# Computed maximum zone-centre phonon frequency without LO shift, volume per atom, minimum optical phonon frequency and density for crystals of space group I-4

Calculated with PET-MAD-S 1.6 in UPET 0.3.1, the maximum zone-centre phonon frequency without LO shift, volume per atom, minimum optical phonon frequency and density of 10 crystals of space group I-4 are collected in the table below.

| crystal | max. phonon at Γ, no LO shift (cm⁻¹) | volume per atom (Å³) | min. optical phonon at Γ (cm⁻¹) | density (g/cm³) |
|---|---|---|---|---|
| YScAg2H8 | 1347.35 | 10.37 | 53.5 | 4.8 |
| Sc2TaVO8 | 796.50 | 10.71 | 90.3 | 5.8 |
| Zr2GeSnO8 | 757.78 | 10.98 | 34.7 | 6.3 |
| NaInW2O8 | 920.98 | 11.97 | 76.1 | 7.3 |
| SnSiO4 | 983.31 | 18.11 | 123.8 | 3.2 |
| LiLaW2S8 | 470.87 | 23.82 | -98.5 | 4.5 |
| MgAg2GeTe4 | 255.50 | 31.92 | 28.1 | 5.4 |
| CdGePbSe4 | 278.38 | 31.97 | 31.6 | 5.3 |
| Tl2CuAgTe4 | 168.58 | 33.21 | 37.9 | 6.8 |
| Cd5Te4Se | 164.96 | 33.88 | 39.5 | 5.6 |

Where the maximum zone-centre phonon frequency without LO shift is higher, the volume per atom is usually smaller. Compare SnSiO4 and Sc2TaVO8. Although the maximum zone-centre phonon frequency without LO shift of SnSiO4 is higher (983.31 cm⁻¹ against 796.50 cm⁻¹), its volume per atom (18.11 Å³) is larger than the 10.71 Å³ of Sc2TaVO8. Averaged over the 3 crystals that contain tellurium, the maximum zone-centre phonon frequency without LO shift comes to 196.35 cm⁻¹. For the others the mean is 793.60 cm⁻¹. For reading the table: a negative phonon frequency represents an imaginary one. The presence of such a frequency means the structure is not stable in this form. These results do not show whether each crystal can be made. Some are known only on paper.